For 14 crystals that contain platinum, the density, volume per atom and maximum atomic spin moment were calculated with r2SCAN, using the unnamed plane-wave code. The results are given in the following table.

| crystal | structure | density (g/cm³) | volume per atom (Å³) | max. spin moment of an atom (μB) |
|---|---|---|---|---|
| MnPt3 | Cu3Au type | 17.8 | 14.94 | 4.064 |
| MnFeNi2Pt4 | I4/mmm | 15.3 | 13.67 | 3.923 |
| FePd4Pt3 | I4/mmm | 14.9 | 14.82 | 3.610 |
| FeNi4Pt3 | I4/mmm | 14.3 | 12.74 | 3.387 |
| Fe2Co3Pt3 | Fmmm | 13.8 | 13.12 | 3.290 |
| Fe4Ni7Pt5 | Cmm2 | 13.3 | 12.59 | 3.379 |
| GaFe2Pt | F-43m | 11.8 | 13.24 | 3.029 |
| Fe3Pt | Cu3Au type | 11.5 | 13.13 | 3.089 |
| LaGdPt2Bi2 | P-4m2 | 11.4 | 26.72 | 7.048 |
| Co2Ni5Pt | I4/mmm | 11.1 | 11.38 | 2.008 |
| Fe4CoNi2Pt | P4/mmm | 10.3 | 11.99 | 3.088 |
| Fe3Ni8Pt | Pmmm | 10.2 | 11.33 | 3.251 |
| Mn2Fe4CoPt | P4/mmm | 9.6 | 12.72 | 3.328 |
| Co2PtO4 | Imma | 8.1 | 11.07 | 2.574 |

The data show that a larger volume per atom is usually found alongside a larger maximum atomic spin moment. Against the tendency, Fe4Ni7Pt5 shows a larger maximum atomic spin moment than GaFe2Pt (3.379 μB against 3.029 μB) together with a smaller volume per atom (12.59 Å³ against 13.24 Å³). Mn2Fe4CoPt and Fe3Pt form a further pair that does not follow the tendency. For Mn2Fe4CoPt the maximum atomic spin moment is 3.328 μB and for Fe3Pt it is 3.089 μB, so the maximum atomic spin moment of Mn2Fe4CoPt is larger. The volume per atom of Mn2Fe4CoPt, 12.72 Å³, is still smaller than that of Fe3Pt, 13.13 Å³. Of all entries, LaGdPt2Bi2 has the largest maximum atomic spin moment (7.048 μB) and Co2Ni5Pt the smallest (2.008 μB). Of the crystals listed, 5 contain cobalt. Their mean maximum atomic spin moment is 2.858 μB, while that of the others is 3.864 μB.